**Crystals with the zinc-blende structure and their volume per atom and band gap**

This table collects calculated volume per atom and band gap for 12 crystals with the zinc-blende structure, obtained with AM05 as implemented in SIESTA.

<table>
<tr><th>crystal</th><th>volume per atom (Å³)</th><th>band gap (eV)</th></tr>
<tr><td>BN</td><td>5.90</td><td>4.397</td></tr>
<tr><td>ScN</td><td>14.27</td><td>2.376</td></tr>
<tr><td>GaP</td><td>20.48</td><td>1.633</td></tr>
<tr><td>AlP</td><td>20.72</td><td>1.503</td></tr>
<tr><td>BAs</td><td>13.84</td><td>1.348</td></tr>
<tr><td>AlSb</td><td>29.70</td><td>1.290</td></tr>
<tr><td>CuBr</td><td>22.65</td><td>0.962</td></tr>
<tr><td>TiGe</td><td>24.10</td><td>0.189</td></tr>
<tr><td>GaBi</td><td>32.56</td><td>0.000</td></tr>
<tr><td>TaGe</td><td>24.08</td><td>0.000</td></tr>
<tr><td>GaSb</td><td>29.25</td><td>0.000</td></tr>
<tr><td>InSb</td><td>35.42</td><td>0.000</td></tr>
</table>

For volume per atom, the extremes are InSb with 35.42 Å³ and BN with 5.90 Å³. Crystals with a larger volume per atom mostly have a smaller band gap. For AlSb and TaGe, the tendency is reversed. Although AlSb has the larger volume per atom (29.70 Å³ against 24.08 Å³), its band gap of 1.290 eV is larger than that of TaGe, 0.000 eV. A further exception is found for GaP and BAs: GaP has the larger volume per atom (20.48 Å³ against 13.84 Å³), yet its band gap is larger, at 1.633 eV compared with 1.348 eV for BAs. Taking only the 3 crystals that contain antimony, the mean volume per atom comes to 31.46 Å³. The remaining crystals give 19.84 Å³. Replacing one element by the next heavier member of its group does not move the volume per atom consistently one way: AlSb 29.70 Å³, GaSb 29.25 Å³, InSb 35.42 Å³.